The table below lists the densities of states near the Fermi level of 11 crystals of space group P4/mmm, which I calculated with optB88-vdW in VASP 6.6.1. Before these runs, the structures had already been relaxed with PBEsol. Unlike the other columns, the mean atomic mass came from the formula alone.

```
crystal     DOS within 0.2 eV of the Fermi level (states/eV per atom)  mean atomic mass (u)
La6MgIn                                                           1.3                   122
Fe3Co2Pt                                                          0.8                    80
Fe6AgPt                                                           1.1                    80
Fe3Co2Pd                                                          0.7                    65
Fe3Co2Ni                                                          1.1                    57
HfTi2NiSi4                                                        0.6                    56
HfV3N4                                                            0.8                    48
Sr2ZrMoO6                                                         0.3                    46
SrAl2SnO6                                                         0.2                    36
Ca3GaN3                                                           0.2                    33
YTiAl2O6                                                          0.2                    29
```

Down one group, the density of states near the Fermi level did not move consistently in one direction, as the series Fe3Co2Ni 1.1 states/eV per atom, Fe3Co2Pd 0.7 states/eV per atom, Fe3Co2Pt 0.8 states/eV per atom showed. Crystals with a higher density of states near the Fermi level mostly had a higher mean atomic mass as well.

One exception was Fe3Co2Ni: its density of states near the Fermi level was higher than that of Fe3Co2Pt (1.1 states/eV per atom against 0.8 states/eV per atom), yet its mean atomic mass was lower (57 u against 80 u). I split the table into the 3 crystals that contain oxygen and the remainder. The mean density of states near the Fermi level was 0.2 states/eV per atom for the first group and 0.8 states/eV per atom for the second.